### Computed ionisation energy and minimum direct gap of films that contain gallium

The table below lists the ionisation energy and minimum direct gap of 19 films that contain gallium. All values were calculated with HSE06@PBE in GPAW 26.7.0. The crystal structures were relaxed beforehand with PBEsol, a different method from the one used for the values here.

\begin{tabular}{lrrrr}
\hline
crystal & crystal structure & film & ionisation energy (eV) & minimum direct gap (eV) \\
\hline
GaInP2(11-20) & P3m1 & 6.0 Å & 5.943 & 2.11 \\
AlGa2P2N(100) & Imm2 & 5.4 Å & 5.490 & 1.09 \\
AlGa2As2P(100) & I-4m2 & 5.9 Å & 5.609 & 1.33 \\
GaP(110) & – & 10 Å, P at the surface & 5.751 & 2.37 \\
GaBP2(11-20) & P3m1 & 3.5 Å & 6.029 & 2.02 \\
LiGaO2(001) & P4\_12\_12 & 8.0 Å & 7.694 & 4.37 \\
AlGaSe3(010) & Cm & 5.7 Å & 5.970 & 1.84 \\
Al2GaInN4(11-20) & P3m1 & 4.8 Å & 6.144 & 2.20 \\
GaIn4AsP4(010) & Cm & 4.1 Å & 5.769 & 2.31 \\
Al4GaP5(100) & I-4 & 8.6 Å & 5.953 & 1.62 \\
YGa2InN4(010) & – & 12 Å, Y at the surface & 3.782 & 1.66 \\
GaSb(11-20) & wurtzite & 6.5 Å & 5.210 & 1.43 \\
GaIn3As2P2(010) & Cm & 4.2 Å & 5.641 & 2.45 \\
Al2GaSbP2(010) & – & 12 Å, Sb at the surface & 4.517 & 1.06 \\
NaGaTe2(101) & I4/mcm & 15.5 Å & 5.250 & 1.40 \\
Ga2InP3(100) & I-4m2 & 7.9 Å & 5.632 & 2.28 \\
GaAlN2(010) & Cm & 4.7 Å & 6.342 & 2.89 \\
GaBN2(11-20) & R3m & 4.3 Å & 5.899 & 2.07 \\
AlGa2N3(010) & Imm2 & 14.2 Å & 6.791 & 3.49 \\
\hline
\end{tabular}

The minimum direct gap and the ionisation energy tend to go together here. Where the minimum direct gap is larger, the ionisation energy is mostly higher as well. Compare GaIn3As2P2(010) with GaBP2(11-20): the minimum direct gap of GaIn3As2P2(010) is larger (2.45 eV against 2.02 eV), while its ionisation energy is lower (5.641 eV against 6.029 eV). This runs against the tendency. The same departure from the tendency also appears for Ga2InP3(100) and Al4GaP5(100): the minimum direct gap of Ga2InP3(100) is larger (2.28 eV versus 1.62 eV), but its ionisation energy is lower, at 5.632 eV compared with 5.953 eV. Among these crystals the ionisation energy is highest for LiGaO2(001) and lowest for YGa2InN4(010), with values of 7.694 eV and 3.782 eV.